The table below lists the ionisation energy, surface energy and band gap of 6 films with (101) faces, as calculated with LDA in GPAW.

| crystal | crystal structure | film | ionisation energy (eV) | surface energy (J/m²) | band gap (eV) |
|---|---|---|---|---|---|
| TiBrCl(101) | P4/nmm | 10.8 Å | 4.316 | 0.2 | 0.27 |
| TlSe(101) | I4/mcm | 7.8 Å | 4.995 | 0.5 | 0.49 |
| InTlTe2(101) | I4/mcm | 5.4 Å | 5.099 | 0.3 | 0.85 |
| InTlSe2(101) | I4/mcm | 5.1 Å | 5.479 | 0.3 | 1.58 |
| YClO(101) | P4/nmm | 9.9 Å | 6.654 | 1.3 | 4.21 |
| SiO2(101) | P4_12_12 | 8.0 Å | 8.877 | 1.0 | 5.41 |

Of all entries, the ionisation energy is highest for SiO2(101) and lowest for TiBrCl(101), the values being 8.877 eV and 4.316 eV respectively. Sorted by ionisation energy, the crystals appear in exactly the same order as when sorted by band gap, without exception. For the subset of 3 crystals that contain thallium, the average ionisation energy amounts to 5.191 eV, whereas the other crystals give an average of 6.616 eV.